Sheets that contain selenium: density of states near the Fermi level and work function

For this table we took 9 sheets that contain selenium and ran PBEsol calculations in CP2K 2026.2 to get their density of states near the Fermi level and work function. All the crystal structures had been relaxed beforehand with PBE+D3(BJ), and those were the structures the calculations used.

```
crystal,form,DOS within 0.2 eV of the Fermi level (states/eV per atom),work function (eV)
TaSn3Se8,single layer,0.155,5.32
PtSe2,5 layers,0.211,4.76
TiSe2,3 layers,0.303,5.46
ReMoSe4,2 layers,0.412,4.19
HfVSe4,single layer,0.423,5.45
TaWSe4,2 layers,0.544,5.35
TaMoSe2S2,single layer,0.595,5.68
TaSe2,"parallel, Se over Se",0.792,5.46
NbSe2,2 layers,0.847,5.60
```

We saw work function follow density of states near the Fermi level in the main, so that a higher density of states near the Fermi level usually went with a larger work function. TaWSe4 and TiSe2 were among the cases that broke the trend. With 0.544 states/eV per atom, TaWSe4 had a density of states near the Fermi level that was higher than the 0.303 states/eV per atom of TiSe2, and still its work function of 5.35 eV was smaller than the 5.46 eV of TiSe2.